This table holds calculated band gap and effective hole mass for 14 crystals that contain scandium. The method was PBEsol, run in VASP.

| crystal | band gap (eV) | hole mass (mₑ) |
|---|---|---|
| ScAlIn2As4 (P3m1) | 0.5 | 0.19 |
| ScAlN2 (P4/mmm) | 0.6 | 0.26 |
| YSc2AlN4 (I-4m2) | 0.3 | 0.32 |
| Ba4Y2ScGaSe10 (Cm) | 1.0 | 0.43 |
| Sc2GaN3 (Immm) | 0.8 | 0.43 |
| Sc4AlGaIn2N8 (Cm) | 1.0 | 0.48 |
| ScGa4InN6 (P3m1) | 1.0 | 0.64 |
| YSc2InO6 (R32) | 2.2 | 0.70 |
| Sc2SnPbO6 (Pmm2) | 0.9 | 0.72 |
| ScAl2Ga3N6 (P3m1) | 2.6 | 0.82 |
| ScNbO4 (P2_1/c) | 2.2 | 0.93 |
| Sc2In4O9 (Cm) | 1.8 | 1.22 |
| ScTaVAlO8 (I-4) | 2.0 | 1.50 |
| LiScAs2O7 (C2) | 3.6 | 3.71 |

The band gap ranges from 0.3 eV for YSc2AlN4 to 3.6 eV for LiScAs2O7. In most pairs of crystals, the one with the larger effective hole mass also has the larger band gap. ScTaVAlO8 is an exception. Its effective hole mass is larger than that of ScAl2Ga3N6, 1.50 mₑ against 0.82 mₑ. Yet its band gap is smaller, 2.0 eV against 2.6 eV.